### Films that contain oxygen, with computed electron affinity and ionisation energy

The following values of electron affinity and ionisation energy were computed for 7 films that contain oxygen. All calculations were performed with vdW-DF3-opt1 in Quantum ESPRESSO. All structures used here had been relaxed beforehand, with HSE06.

| crystal | crystal structure | film | electron affinity (eV) | ionisation energy (eV) |
|---|---|---|---|---|
| TiO2(110) | Pbcn | 10.5 Å | 4.76 | 7.4 |
| MgTiO3(11-20) | R3c | 7.6 Å | 4.04 | 7.2 |
| HfGeO4(101) | I4_1/a | 13.2 Å | 3.05 | 6.4 |
| InBiO3(11-20) | R3c | 11.7 Å | 3.90 | 6.3 |
| Pb3O4(100) | Pbam | 17.0 Å | 4.88 | 6.2 |
| Zn2GaNO2(100) | Cmc2_1 | 9.6 Å | 4.40 | 5.8 |
| Bi2SO2(001) | Pnnm | 9.5 Å | 4.42 | 4.9 |

Of the crystals listed, TiO2(110) has the highest ionisation energy (7.4 eV), while Bi2SO2(001) has the lowest ionisation energy (4.9 eV). The ionisation energy and the electron affinity appear to vary independently of each other in this set.